# Change in volume per atom and distance to the site's neighbours of point defects in crystals that contain tin

Here we compare 18 point defects in crystals that contain tin by their change in volume per atom and distance to the site's neighbours. All values come from calculations with PBEsol in CP2K.

```
crystal   crystal structure                                                                defect  change in volume (%)  mean distance to neighbours (Å)
Si2Ge3Sn               P3m1                                             B-doped, cell of 36 atoms                -2.743                           2.1755
Si3Sn                  P2/m                                                               8.33% P                -0.491                           2.5010
CdSnAs2               I-42d                                                              12.5% Al                -0.394                           2.5277
SiGe2Sn                Pmm2                                                               12.5% P                 0.458                           2.5644
Cu3Sn2Bi              P-3m1                                                              8.33% As                -0.820                           2.6372
ZnSnSb2               I-42d                                            Al-doped, cell of 40 atoms                -1.562                           2.7026
CdSnSb2               I-42d  Al-doped, +0.75% biaxial strain in the (001) plane, cell of 32 atoms                -0.155                           2.7311
Co3Sn2S2               R-3m                                                                25% Sb                 0.236                           2.7340
TiSnS4                 Imma                                            Bi-doped, cell of 36 atoms                 1.988                           2.7733
Ge11Sn5                P3m1                                                                20% Bi                 2.226                           2.8152
KSnAs                P6_3mc                                            Bi-doped, cell of 24 atoms                 1.589                           2.8333
Si2GeSn                Pmm2                                            Sb-doped, cell of 24 atoms                 2.471                           2.8367
SnTe              rock salt                                            Ge-doped, cell of 32 atoms                -2.155                           2.9720
Sn3PbTe4               Cmmm                                            Cu-doped, cell of 32 atoms                -1.456                           3.0072
SnSe              rock salt                                                              12.5% Bi                 0.866                           3.0322
SnPbTeS                 R3m                                            Bi-doped, cell of 28 atoms                -0.907                           3.1660
Ca3SnO                Pm-3m                                                              12.5% Bi                 0.242                           3.4461
Cs2SnCl6              Fm-3m                                                              12.5% Ba                -3.150                           3.4697
```

Of all entries, Sb-doped Si2GeSn has the largest change in volume per atom, at 2.471 %, and Cs2SnCl6 with 12.5% Ba the smallest change in volume per atom, at -3.150 %. Across the table, the distance to the site's neighbours and the change in volume per atom vary without any evident connection. Compare Cu-doped Sn3PbTe4 and SnSe with 12.5% Bi: the distance to the site's neighbours is 3.0072 Å and 3.0322 Å, nearly equal, while the change in volume per atom is -1.456 % and 0.866 %. The mean change in volume per atom is -1.506 % among the 3 crystals that contain tellurium, compared with 0.051 % among the others.